Films with (11-20) faces: ionisation energy, minimum direct gap and surface energy

I run PBE calculations in the unnamed plane-wave code for 11 films with (11-20) faces, and the table shows the resulting ionisation energy, minimum direct gap and surface energy.

\begin{tabular}{lrrrrr}
\hline
crystal & crystal structure & film & ionisation energy (eV) & minimum direct gap (eV) & surface energy (J/m²) \\
\hline
Sc2SeC(11-20) & R3m & 5.7 Å & 3.65 & 0.7 & 0.76 \\
MgCd2O3(11-20) & P3m1 & 3.5 Å & 5.60 & 1.8 & 0.65 \\
LiCuS(11-20) & P6\_3/mmc & 5.8 Å & 5.30 & 2.3 & 0.51 \\
CaClF(11-20) & P6\_3/mmc & 5.9 Å & 6.71 & 4.8 & 0.50 \\
KYS2(11-20) & R-3m & 4.1 Å & 5.33 & 3.0 & 0.48 \\
CdS(11-20) & wurtzite & 12.6 Å & 6.07 & 1.6 & 0.32 \\
GeTe(11-20) & R3m & 6.3 Å & 5.00 & 0.7 & 0.32 \\
MgZnSe2(11-20) & P3m1 & 8.3 Å & 6.04 & 2.4 & 0.32 \\
MgZnSeS(11-20) & P3m1 & 12.1 Å & 6.03 & 2.3 & 0.29 \\
Ga3InSb2As2(11-20) & P3m1 & 8.6 Å & 4.87 & 1.0 & 0.28 \\
NaBiS2(11-20) & R-3m & 4.1 Å & 4.95 & 2.5 & 0.24 \\
\hline
\end{tabular}

Sorting by surface energy does not bring the minimum direct gap into any clear order in this set. Of all the crystals here, Sc2SeC(11-20) comes out with the highest surface energy (0.76 J/m²), while NaBiS2(11-20) has the lowest (0.24 J/m²).